### Density and lattice parameter a of crystals of space group R-3 that contain fluorine: calculated values

The table lists the density and lattice parameter a of 7 crystals of space group R-3 that contain fluorine, which I calculated with CHGNet 0.3.0 in the chgnet package.

| crystal | density (g/cm³) | a (Å) |
|---|---|---|
| CuMoF6 | 4.10 | 5.215 |
| MgMoF6 | 3.34 | 5.372 |
| NaAsF6 | 2.99 | 5.321 |
| CdSnF6 | 4.47 | 5.472 |
| LiAsF6 | 3.19 | 5.174 |
| CrSnF6 | 4.09 | 5.263 |
| CuSnF6 | 4.41 | 5.242 |

The lattice parameter a ranges from 5.174 Å for LiAsF6 to 5.472 Å for CdSnF6. Knowing the density of a crystal here says little about its lattice parameter a.